**Calculated substitution energy and distance to the site's neighbours of palladium-doped crystals**

The table lists the substitution energy and distance to the site's neighbours of 14 palladium-doped crystals, calculated with HSE06 in the unnamed plane-wave code.

| crystal | crystal structure | defect | substitution energy (eV) | mean distance to neighbours (Å) |
|---|---|---|---|---|
| AuSn | NiAs type | Pd-doped, cell of 32 atoms | -1.03 | 2.788 |
| Ti | hcp | Pd-doped, cell of 36 atoms | -0.74 | 2.890 |
| SrNi2Ge | P6_3/mmc | Pd-doped, cell of 32 atoms | -0.61 | 2.543 |
| TiAu | P4/nmm | Pd-doped, cell of 32 atoms | -0.41 | 2.963 |
| AgPt3 | Cu3Au type | Pd-doped, cell of 32 atoms | -0.11 | 2.802 |
| Ni2Ge | P6_3/mmc | Pd-doped, cell of 36 atoms | 0.09 | 2.596 |
| CuRh2Si | Heusler | Pd-doped, cell of 32 atoms | 0.17 | 2.554 |
| VPt3 | I4/mmm | Pd-doped, cell of 32 atoms | 0.17 | 2.764 |
| PtMo3 | Pm-3n | Pd-doped, cell of 32 atoms | 0.80 | 2.764 |
| IrO2 | P4_2/mnm | Pd-doped, cell of 24 atoms | 1.70 | 1.983 |
| RuO2 | P4_2/mnm | Pd-doped, cell of 24 atoms | 2.12 | 1.994 |
| NbN | WC type | Pd-doped, cell of 36 atoms | 4.50 | 2.377 |
| TiN | rock salt | Pd-doped, cell of 54 atoms | 5.84 | 2.311 |
| Si2N2O | Cmc2_1 | Pd-doped, cell of 60 atoms | 9.65 | 1.949 |

In the table, Pd-doped TiAu has the largest distance to the site's neighbours, at 2.963 Å, and Pd-doped Si2N2O has the smallest distance to the site's neighbours, at 1.949 Å. A higher substitution energy generally goes with a smaller distance to the site's neighbours. Compare Pd-doped VPt3 with Pd-doped SrNi2Ge: the substitution energy is 0.17 eV and -0.61 eV, so Pd-doped VPt3 has the higher substitution energy. The distance to the site's neighbours of Pd-doped VPt3 (2.764 Å) is nevertheless larger than that of Pd-doped SrNi2Ge (2.543 Å). Averaged over the 3 crystals that contain oxygen, the distance to the site's neighbours is 1.975 Å. Averaged over the others, it is 2.668 Å.